Table contents: distance to the site's neighbours and change in volume per atom of 11 point defects in crystals that contain ruthenium, from PET-MAD-S 1.6 calculations performed with UPET 0.3.1.

| crystal | crystal structure | defect | mean distance to neighbours (Å) | change in volume (%) |
|---|---|---|---|---|
| Ti4AlRu5 | P4/mmm | 5% Hf | 2.859 | 0.7 |
| Al7AgPt5Ru2 | Cm | Ge-doped, cell of 45 atoms | 2.847 | 0.0 |
| Sr2TiRuO6 | P4/mmm | Ba-doped, cell of 40 atoms | 2.809 | 0.8 |
| IrRu5 | P-6m2 | 5% Ag | 2.711 | 0.8 |
| Nb2Co3Ru3 | P-4m2 | 16.7% Au | 2.701 | 1.2 |
| NiRu | R-3m | 12.5% Pt, −0.8% biaxial strain in the (0001) plane | 2.599 | 1.8 |
| HfRuP | P-62m | B-doped, cell of 27 atoms | 2.539 | -1.2 |
| RuP2 | Pnnm | 12.5% Ge | 2.442 | 2.0 |
| TiRu2WO8 | Cmm2 | 6.25% F | 2.151 | 1.4 |
| RuWO5 | Amm2 | 20% F | 2.091 | 2.8 |
| RuO2 | P4_2/mnm | W-doped, cell of 24 atoms | 1.926 | 1.6 |

The distance to the site's neighbours of Ti4AlRu5 with 5% Hf, 2.859 Å, is the maximum of the set. The minimum, 1.926 Å, belongs to W-doped RuO2. Crystals with a larger distance to the site's neighbours tend to have a smaller change in volume per atom.

Compared with B-doped HfRuP, Ba-doped Sr2TiRuO6 has a larger distance to the site's neighbours (2.809 Å against 2.539 Å), while its change in volume per atom is larger (0.8 % against -1.2 %). For the subset of 4 crystals that contain oxygen, the mean distance to the site's neighbours is 2.244 Å. For the remaining crystals it is 2.671 Å.